Calculated elastic constant C33, elastic constant C44 and Poisson's ratio of crystals of space group P3m1

The table below lists the elastic constant C33, elastic constant C44 and Poisson's ratio of 8 crystals of space group P3m1, all calculated with PBE in GPAW 26.7.0. Whether all of these crystals can be made is not something these calculations reveal, and some exist only on paper.

```
crystal	C33 (GPa)	C44 (GPa)	Poisson's ratio
MgHgS2	85.5	15	0.3559
Cd4TeSe2S	71.2	13	0.3443
In2AsP	108.5	23	0.2825
AlInSbP	114.4	22	0.2762
AlGaInAs3	115.7	30	0.2612
GaB2P3	304.0	76	0.2085
Si7Ge5	183.0	44	0.2081
Li3LaAsP	117.4	42	0.1986
```

The highest elastic constant C33 in the table belongs to GaB2P3, at 304.0 GPa, and the lowest to Cd4TeSe2S, at 71.2 GPa. The elastic constant C44 and the elastic constant C33 tend to rise together: a higher elastic constant C44 mostly goes with a higher elastic constant C33. The trend does not hold for In2AsP and AlInSbP. Although the elastic constant C44 of In2AsP is higher (23 GPa against 22 GPa), its elastic constant C33 of 108.5 GPa is lower than the 114.4 GPa of AlInSbP.